For 11 crystals that contain nitrogen, the table gives the density, density of states near the Fermi level and volume per atom. The values come from calculations with AM05, carried out in VASP 6.6.1. No calculation enters the mean atomic mass. It is derived from the formula of each crystal.

```
crystal	structure	density (g/cm³)	DOS within 0.2 eV of the Fermi level (states/eV per atom)	mean atomic mass (u)	volume per atom (Å³)
HfRu2N3	P-3m1	11.817	0.6	70.44	9.899
HfNb2N3	P-3m1	10.506	0.4	67.72	10.704
TaCrN2	P4/mmm	11.237	0.4	65.24	9.641
AlGaSbN	Pmm2	5.250	0.3	58.12	18.381
ZrInCN	P4/mmm	7.522	0.2	58.02	12.807
NbN	Cm	7.503	0.4	53.46	11.831
Nb4MoC2N3	P-6m2	8.356	0.3	53.36	10.604
ZrMoCN	R3m	8.046	0.4	53.30	11.000
ZrN	rock salt	7.422	0.3	52.62	11.772
Ca6SiBiN2	Fm-3m	3.786	0.5	50.55	22.172
ZrCrN2	P-6m2	7.104	0.6	42.81	10.006
```

Where the volume per atom is larger, the density is usually lower. The tendency does not hold for ZrInCN and ZrCrN2. Although the volume per atom is larger for ZrInCN, at 12.807 Å³ compared with 10.006 Å³, its density of 7.522 g/cm³ is higher than the 7.104 g/cm³ of ZrCrN2. A larger volume per atom would by itself make ZrInCN less dense than ZrCrN2. The atoms of ZrInCN are, however, heavier on average. The mean atomic mass is 58.02 u for ZrInCN and 42.81 u for ZrCrN2. This is why ZrInCN is the denser crystal. Among these crystals, Ca6SiBiN2 reaches the largest volume per atom. The crystal with the smallest volume per atom is TaCrN2. HfRu2N3 and ZrCrN2 match closely in volume per atom, at 9.899 Å³ and 10.006 Å³ respectively. Their densities, 11.817 g/cm³ and 7.104 g/cm³, do not.